### Crystals of space group I-4m2, calculated elastic constant C11 and Poisson's ratio

The table below gives the elastic constant C11 and Poisson's ratio of 17 crystals of space group I-4m2, which I calculated with GFN1-xTB in tblite.

```
crystal    C11 (GPa)  Poisson's ratio
Si4SnC5          409           0.2466
B5SbAs2P2        334           0.1935
AlGa2P3          127           0.2688
Al3AsP2          124           0.2845
Al5As2P3         123           0.2861
Al2InP3          119           0.3061
Ga3AsP2          118           0.2708
Si4Ge5Pb         116           0.3049
Al2GaAs2P        116           0.2884
Al2In3P5         113           0.3233
AlGa2As2P        111           0.2877
Ga3As2P          108           0.2757
Ga5As4P          103           0.2811
Al2InAs2P        101           0.3776
Ga2InAs3          98           0.3307
Si2GeSn3          96           0.3520
In5As2P3          93           0.3563
```

Where the elastic constant C11 is higher, the Poisson's ratio tends to be lower. Al2InP3 goes against this. Its elastic constant C11 is higher than that of Ga3As2P (119 GPa against 108 GPa), yet its Poisson's ratio is higher (0.3061 against 0.2757).